The table below covers 8 films that contain sodium. For each one it gives the minimum direct gap and surface energy as I computed them with PBEsol in CP2K.

```
crystal          crystal structure    film  minimum direct gap (eV)  surface energy (J/m²)
NaAgH2F4(010)                 C2/m   7.0 Å                    2.640                   0.23
Na2PtH6(110)                 Fm-3m   7.7 Å                    3.678                   0.35
Na5BrCl4(11-20)               R-3m   6.0 Å                    3.719                   0.38
NaLiV2O6(001)                 C2/c  10.7 Å                    3.089                   0.37
NaZnF3(001)                   Pnma  10.8 Å                    3.639                   0.50
NaLiGa2Te4(100)                I-4   6.8 Å                    1.303                   0.31
NaGaTe2(101)                I4/mcm  15.5 Å                    0.717                   0.42
NaF(001)                 rock salt   4.7 Å                    5.653                   0.32
```

For these entries the minimum direct gap and the surface energy look unrelated, at least without a clear trend one way or the other. The minimum direct gap ranges from 0.717 eV for NaGaTe2(101) up to 5.653 eV for NaF(001).